### Minimum direct gaps in a set of crystals of space group I-4

The following table holds calculated values. It gives the minimum direct gaps for 6 crystals of space group I-4. The calculations used HSE06 in the unnamed plane-wave code. The structures used here were not relaxed with the same method. Their relaxation had been done with PBE. Mean atomic mass comes directly from the formula. The calculations do not produce it.

| crystal | minimum direct gap (eV) | mean atomic mass (u) |
|---|---|---|
| BPO4 | 9.4 | 17.63 |
| AlPO4 | 7.4 | 20.33 |
| GaPO4 | 6.8 | 27.45 |
| SrZrSnPbO6 | 4.5 | 60.07 |
| SrZrTiPbO6 | 3.9 | 52.99 |
| Li2CdSiTe4 | 2.5 | 83.10 |

Crystals with a higher mean atomic mass mostly have a smaller minimum direct gap. Compare SrZrSnPbO6 with SrZrTiPbO6. The mean atomic mass is higher for SrZrSnPbO6 (60.07 u against 52.99 u). The minimum direct gap is larger for SrZrSnPbO6 (4.5 eV against 3.9 eV). This runs against the tendency.